# Overview of electron affinity, mean nearest-neighbour distance, ionisation energy and band gap in films that contain oxygen

For 21 films that contain oxygen, we calculated the electron affinity, mean nearest-neighbour distance, ionisation energy and band gap with r2SCAN in VASP 6.6.1, and the results are collected below.

```
crystal         crystal structure    film  electron affinity (eV)  mean nearest-neighbour distance (Å)  ionisation energy (eV)  band gap (eV)
CsAuO(100)                   Cmcm   5.8 Å                   0.865                                2.284                   2.728           1.86
Bi2SeO2(101)               I4/mmm   3.7 Å                   3.317                                2.275                   5.245           1.93
LuOF(0001)                   R-3m  12.4 Å                   1.698                                2.261                   6.757           5.06
Sr2PdO3(001)                 Immm   6.4 Å                   2.384                                2.214                   3.016           0.63
SrZrO2(11-20)                 R3m   5.5 Å                   2.531                                2.079                   2.697           0.17
Sr2ZrTiO6(100)               I4/m  11.2 Å                   2.917                                2.054                   6.350           3.43
ScInO3(11-20)                P3m1   6.7 Å                   2.990                                2.049                   5.415           2.43
ZrHfO4(110)                I4_1/a   7.1 Å                   2.045                                2.012                   6.136           4.09
NaSbO3(100)                  Pnma  11.0 Å                   5.036                                2.007                   6.480           1.44
ZrO2(110)                I4_1/amd   7.1 Å                   2.361                                2.001                   6.116           3.76
ZnSnO3(0001)                  R-3  14.0 Å                   4.525                                1.997                   7.025           2.50
ZrTiO4(001)                  P2_1  15.3 Å                   1.203                                1.946                   4.069           2.87
Al2CO(11-20)                P-6m2   5.2 Å                   2.784                                1.924                   4.962           2.18
MgZn2O3(010)                 Imm2   9.7 Å                   4.067                                1.922                   6.311           2.24
MgZnO2(010)                    Cm   8.2 Å                   3.241                                1.920                   5.826           2.59
TaNO(001)                  P2_1/c   5.2 Å                   4.524                                1.917                   6.688           2.16
LaCO(010)                    C2/m   4.0 Å                   1.174                                1.902                   5.158           3.98
HfTiO4(100)                 I-4m2   5.8 Å                   3.935                                1.891                   6.914           2.98
ZrGeO4(001)                I4_1/a   7.9 Å                   3.333                                1.833                   7.826           4.49
V2CdO6(010)                  C2/m   5.4 Å                   4.921                                1.744                   7.884           2.96
Al2Ge2O7(001)                C2/c   9.1 Å                   4.144                                1.742                   8.291           4.15
```

Broadly speaking, crystals whose electron affinity is larger mostly have a higher ionisation energy too. Comparing Bi2SeO2(101) and LuOF(0001) shows an exception. The electron affinity is larger for Bi2SeO2(101) (3.317 eV) than for LuOF(0001) (1.698 eV). The ionisation energy, however, is lower for Bi2SeO2(101) (5.245 eV) than for LuOF(0001) (6.757 eV).

SrZrO2(11-20) and LaCO(010) go against the tendency as well. With 2.531 eV, SrZrO2(11-20) has the larger electron affinity (the figure for LaCO(010) is 1.174 eV), but at 2.697 eV its ionisation energy is lower than that of LaCO(010), 5.158 eV. The ionisation energy ranges from 2.697 eV for SrZrO2(11-20) up to 8.291 eV for Al2Ge2O7(001).